The table lists the Fermi velocity, formation energy, degree of spin polarisation near the Fermi level and net spin moment per atom of 6 crystals that contain cobalt, calculated with PBEsol in GPAW.

| crystal | structure | mean Fermi velocity (×10⁵ m/s) | formation energy (eV/atom) | degree of spin polarisation (%) | net moment per atom (μB) |
|---|---|---|---|---|---|
| GaCoCu2 | P4mm | 3.73 | -0.03 | 10 | 0.06 |
| AlCoCuIr | P3m1 | 2.33 | -0.07 | 3 | 0.29 |
| AlCo | P4/nmm | 2.67 | -0.24 | 37 | 0.49 |
| Co2AgPd | P2/m | 2.83 | 0.29 | 74 | 0.94 |
| Co2NiPd | Cmmm | 3.12 | 0.09 | 75 | 1.14 |
| FeCo3 | P4/mmm | 3.19 | 0.03 | 59 | 1.83 |

Co2AgPd and AlCo mark the two ends of the formation energy range, at 0.29 eV/atom and -0.24 eV/atom respectively. A higher formation energy is, for most entries, accompanied by a higher degree of spin polarisation near the Fermi level. One exception concerns GaCoCu2 and AlCo. The formation energy is higher for GaCoCu2 (-0.03 eV/atom) than for AlCo (-0.24 eV/atom), whereas the degree of spin polarisation near the Fermi level is lower for GaCoCu2 (10 %) than for AlCo (37 %).